The table lists 12 films with (11-20) faces together with their band gap and electron affinity, calculated with PBE in GPAW 26.7.0. The geometries on which these values rest were obtained by relaxation with LDA.

```
crystal	crystal structure	film	band gap (eV)	electron affinity (eV)
AlGaO3(11-20)	R3c	9.7 Å	2.37	4.69
BN(11-20)	wurtzite	3.8 Å	2.14	3.86
Mg2ZnCdO4(11-20)	P3m1	8.2 Å	1.65	3.92
CdHgSeS(11-20)	P3m1	8.4 Å	1.34	4.33
LiBSe2(11-20)	P3m1	8.8 Å	1.27	3.14
HgZnTe2(11-20)	R3m	8.8 Å	1.24	3.72
GaBSbAs(11-20)	R3m	3.8 Å	1.18	3.79
Li2NbBiO6(11-20)	R-3	10.3 Å	1.15	5.96
Ga3AsP2(11-20)	P3m1	7.7 Å	1.10	4.11
InCuPI(11-20)	R3m	14.5 Å	0.93	3.94
Ga3SbP2(11-20)	P3m1	7.9 Å	0.87	4.06
Si3GeSnC3(11-20)	P3m1	6.7 Å	0.37	4.06
```

The band gap gives no reliable indication of the electron affinity in this set. Averaged over the 3 crystals that contain oxygen, the electron affinity is 4.86 eV, compared with 3.89 eV for the others. The largest electron affinity in the table belongs to Li2NbBiO6(11-20), with 5.96 eV, and the smallest to LiBSe2(11-20), with 3.14 eV.